I have now computed density and volume per atom for 8 crystals of three elements with PET-OMAD-S, running UPET, and the results are collected in the following table. The column of mean atomic mass is derived from the formula of each crystal rather than calculated.

```
crystal,structure,density (g/cm³),mean atomic mass (u),volume per atom (Å³)
Ge2SnPb2,R3m,7.0,135.67,32.167
CaAgAs,P-62m,6.0,74.29,20.627
ScGaO3,R32,5.1,32.54,10.645
GaAlAs2,C222,4.5,61.64,22.840
Rb5Sr2Bi3,I4/mmm,4.4,122.95,46.211
AlIn4P5,R3m,4.4,64.11,24.357
ZrMoO6,Pmm2,3.8,35.40,15.472
CsScF4,I-4m2,3.5,42.31,20.354
```

As far as I can see, the mean atomic mass tends to follow the volume per atom: where the volume per atom is larger, the mean atomic mass is usually higher too. The trend does not hold for GaAlAs2 and CaAgAs. Although the volume per atom of GaAlAs2 is larger (22.840 Å³ compared with 20.627 Å³), its mean atomic mass of 61.64 u is lower than the 74.29 u of CaAgAs.